Crystals of space group P-43m that contain germanium: density and maximum zone-centre phonon frequency without LO shift

I ran MACE-MPA-0 calculations in MACE for 11 crystals of space group P-43m that contain germanium, and the table collects the resulting density and maximum zone-centre phonon frequency without LO shift. The mean atomic mass in the table follows from the formula alone, not from any calculation.

| crystal | density (g/cm³) | mean atomic mass (u) | max. phonon at Γ, no LO shift (cm⁻¹) |
|---|---|---|---|
| Ti4GeC3 | 4.09 | 37.52 | 488.70 |
| Si4GeC3 | 3.58 | 27.63 | 585.78 |
| Ge4SnPb3 | 6.84 | 128.85 | 163.78 |
| Zr3GeO8 | 5.84 | 39.52 | 712.01 |
| Si3Ge4Sn | 4.41 | 61.69 | 299.64 |
| Zr3Ge4Sn | 4.80 | 85.36 | 178.72 |
| Si7Ge | 2.69 | 33.65 | 410.87 |
| Ta4GeC3 | 10.58 | 104.06 | 591.30 |
| V3Ge4Sn | 4.83 | 70.26 | 257.89 |
| Ge7Sn | 5.27 | 78.39 | 251.85 |
| Ta3SiGe4 | 7.59 | 107.68 | 218.67 |

I see a general tendency for the mean atomic mass to be higher when the density is higher. It is a tendency, not a law. The tendency does not hold for Zr3GeO8 compared with Zr3Ge4Sn. Although the density of Zr3GeO8 is higher (5.84 g/cm³ against 4.80 g/cm³), its mean atomic mass, 39.52 u, is lower than the 85.36 u of Zr3Ge4Sn. It may seem surprising that Zr3Ge4Sn, with its heavier atoms, is the less dense of the two. The explanation is the space each atom occupies, 29.506 Å³ for Zr3Ge4Sn against 11.243 Å³ for Zr3GeO8. Because density is mean atomic mass over volume per atom, the larger volume outweighs the heavier mass. I found another exception in Ta4GeC3 and Ge4SnPb3. Although Ta4GeC3 has the higher density of the two, 10.58 g/cm³ versus 6.84 g/cm³, its mean atomic mass is lower: 104.06 u against 128.85 u for Ge4SnPb3. The atoms of Ge4SnPb3 are heavier on average, yet it is less dense than Ta4GeC3. The reason is that they take up more room: 31.269 Å³ per atom against 16.329 Å³. Density is the mean atomic mass divided by the volume per atom, so the extra volume more than cancels the extra mass. The highest density in the table belongs to Ta4GeC3, at 10.58 g/cm³, and the lowest to Si7Ge, at 2.69 g/cm³.